# Density of states near the Fermi level and lattice parameter a of crystals of space group P4/m

Calculations with PBEsol, run in Quantum ESPRESSO, provide the density of states near the Fermi level and lattice parameter a of the 8 crystals of space group P4/m in the table below.

| crystal | DOS within 0.2 eV of the Fermi level (states/eV per atom) | a (Å) |
|---|---|---|
| Ta2In3 | 0.57 | 6.5675 |
| Li2NbBiO6 | 0.05 | 5.4788 |
| Ta2Ga3 | 0.48 | 6.3015 |
| HfTi5Sn4 | 0.90 | 7.3540 |
| Ta2Al3 | 0.45 | 6.2738 |
| HfTi5Si4 | 0.77 | 6.7494 |
| HfTi5Ga4 | 1.07 | 7.0984 |
| Al5CoRh4 | 0.30 | 6.5776 |

Crystals with a larger lattice parameter a mostly have a higher density of states near the Fermi level as well. The tendency does not hold for Al5CoRh4 and Ta2Ga3. Although Al5CoRh4 has a larger lattice parameter a (6.5776 Å against 6.3015 Å), its density of states near the Fermi level is lower than that of Ta2Ga3 (0.30 states/eV per atom against 0.48 states/eV per atom). Of all entries, HfTi5Ga4 has the highest density of states near the Fermi level, at 1.07 states/eV per atom, and Li2NbBiO6 the lowest density of states near the Fermi level, at 0.05 states/eV per atom. Each step down the group raises the density of states near the Fermi level, as the series Ta2Al3 0.45 states/eV per atom, Ta2Ga3 0.48 states/eV per atom, Ta2In3 0.57 states/eV per atom shows.